Calculated volume per atom, minimum optical phonon frequency and maximum zone-centre phonon frequency without LO shift for crystals of four elements

None of the values in this table are measured. The volume per atom, minimum optical phonon frequency and maximum zone-centre phonon frequency without LO shift of these 12 crystals of four elements come from PET-OMat-S calculations carried out in UPET. The mean atomic mass follows from the formula of each crystal and was not calculated.

\begin{tabular}{lrrrrr}
\hline
crystal & structure & volume per atom (Å³) & min. optical phonon at Γ (cm⁻¹) & mean atomic mass (u) & max. phonon at Γ, no LO shift (cm⁻¹) \\
\hline
Si3Ge2SnN8 & C2/m & 9.9 & 120 & 32.9 & 833 \\
Sc2TiS4Cl2 & I4/mmm & 28.9 & -52 & 37.4 & 375 \\
HfTiV2O8 & Pm & 17.7 & 23 & 38.0 & 983 \\
ScAlInN3 & Imm2 & 11.1 & -159 & 38.1 & 582 \\
CoNiMoSi6 & Imm2 & 14.0 & 116 & 42.5 & 398 \\
TiTaV2C4 & C2/m & 9.9 & 146 & 47.3 & 707 \\
Al4CoNi2Ir & Pmmm & 12.4 & 127 & 59.6 & 420 \\
Fe2CoPtB2 & Pma2 & 9.9 & -125 & 64.6 & 524 \\
MnCo2RuGe2 & P-3m1 & 12.7 & 153 & 69.9 & 258 \\
Nb3Co6CuW3 & Cm & 13.4 & 84 & 96.0 & 356 \\
Ta4Co6CuRh & Cm & 13.2 & -65 & 103.7 & 365 \\
RbLuTeSe & Pmm2 & 44.6 & 25 & 116.8 & 173 \\
\hline
\end{tabular}

The maximum zone-centre phonon frequency without LO shift runs from 173 cm⁻¹ for RbLuTeSe up to 983 cm⁻¹ for HfTiV2O8. Compare mean atomic mass and maximum zone-centre phonon frequency without LO shift and you find that the higher the mean atomic mass, the lower the maximum zone-centre phonon frequency without LO shift, in most but not all cases.

TiTaV2C4 and Sc2TiS4Cl2 run against this: TiTaV2C4 has the higher mean atomic mass (47.3 u against 37.4 u), yet its maximum zone-centre phonon frequency without LO shift is higher (707 cm⁻¹ against 375 cm⁻¹). HfTiV2O8 and ScAlInN3 have nearly the same mean atomic mass, 38.0 u and 38.1 u, but clearly different maximum zone-centre phonon frequencies without LO shift: 983 cm⁻¹ and 582 cm⁻¹. The mean maximum zone-centre phonon frequency without LO shift is 688 cm⁻¹ for the 3 crystals that contain titanium and 434 cm⁻¹ for all the others. If a negative number appears among the phonon frequencies below, it represents an imaginary frequency, and that signals that the structure is not stable in this form.